This entry collects the formation energy and estimated Vickers hardness of 11 crystals that contain arsenic. All values come from PBEsol calculations run in VASP 6.6.1.

| crystal | formation energy (eV/atom) | estimated Vickers hardness (GPa) |
|---|---|---|
| Ga4InAs5 (I-4m2) | -0.2783 | 5.81 |
| GaAl3As4 (Pm) | -0.3949 | 5.89 |
| Al2In2SbAs2P (Amm2) | -0.2257 | 4.59 |
| Al2In3As3P2 (R3m) | -0.2880 | 5.00 |
| AlIn2AsP2 (Cm) | -0.2882 | 5.18 |
| Ga3As2P (I-4m2) | -0.3388 | 7.00 |
| Al2In2As3P (Pmm2) | -0.3207 | 5.08 |
| Al8Sb4As3P (C2) | -0.2689 | 5.15 |
| GaIn5As3P3 (P3m1) | -0.1965 | 4.52 |
| Ga3In2As2P3 (R3m) | -0.2585 | 5.80 |
| In3SbAsP (Cm) | -0.1368 | 3.88 |

Crystals with a higher estimated Vickers hardness tend to have a lower formation energy, though the trend is not strict. Among the crystals that break the pattern are Ga4InAs5 and Al2In2As3P, where a higher estimated Vickers hardness for Ga4InAs5 (5.81 GPa against 5.08 GPa) goes with a higher formation energy (-0.2783 eV/atom against -0.3207 eV/atom). Another departure from the trend appears with Ga3In2As2P3 and Al2In3As3P2. Although the estimated Vickers hardness of Ga3In2As2P3 is higher (5.80 GPa compared with 5.00 GPa for Al2In3As3P2), its formation energy (-0.2585 eV/atom) is higher than that of Al2In3As3P2 (-0.2880 eV/atom). The crystals GaAl3As4 and Ga3In2As2P3 have nearly the same estimated Vickers hardness, 5.89 GPa and 5.80 GPa, but their formation energy differs clearly, at -0.3949 eV/atom and -0.2585 eV/atom. At 7.00 GPa, the estimated Vickers hardness of Ga3As2P is the highest listed, whereas that of In3SbAsP, at 3.88 GPa, is the lowest. The 8 crystals that contain indium have a mean estimated Vickers hardness of 4.98 GPa, while the remaining ones average 6.01 GPa.

Calculations of this kind do not show whether all of these crystals can actually be made, and some of them exist only on paper.